# Calculated values: maximum atomic spin moment and volume per atom of crystals that contain manganese

The table below lists maximum atomic spin moment and volume per atom for 12 crystals that contain manganese, calculated with WC in SIESTA 5.4.2.

| crystal | structure | max. spin moment of an atom (μB) | volume per atom (Å³) |
|---|---|---|---|
| MnCu2SnS4 | I-42m | 4.3 | 20.03 |
| MnS | R-3m | 4.1 | 16.22 |
| MnAu | CsCl type | 4.1 | 16.03 |
| Mn3Zn4Pt | Cmmm | 3.3 | 13.32 |
| MnInNi2 | Heusler | 3.5 | 13.30 |
| CaLa2MnO6 | R-3 | 2.7 | 12.81 |
| Mn3Zn4Ni | Cmmm | 3.1 | 12.50 |
| SrMn4O8 | R-3m | 2.3 | 12.42 |
| MnCuO2 | C2/m | 3.7 | 11.29 |
| Mn4ZnO8 | R-3m | 3.2 | 10.63 |
| MnFeCoNi | Pmmm | 1.8 | 10.54 |
| Mn3Zn2O8 | C2/m | 2.7 | 10.09 |

There is a positive tendency between maximum atomic spin moment and volume per atom. Where the maximum atomic spin moment is larger, the volume per atom is mostly larger too. The tendency breaks for MnCuO2 and CaLa2MnO6. Although the maximum atomic spin moment of MnCuO2 (3.7 μB) is larger than that of CaLa2MnO6 (2.7 μB), the volume per atom of MnCuO2 (11.29 Å³) is smaller than that of CaLa2MnO6 (12.81 Å³). Another case of this kind concerns Mn4ZnO8 and SrMn4O8. Of the two, Mn4ZnO8 has the larger maximum atomic spin moment, 3.2 μB as opposed to 2.3 μB, whereas its volume per atom is smaller: 10.63 Å³ against 12.42 Å³ for SrMn4O8. Of all entries, MnCu2SnS4 has the largest maximum atomic spin moment, at 4.3 μB. MnFeCoNi has the smallest, at 1.8 μB.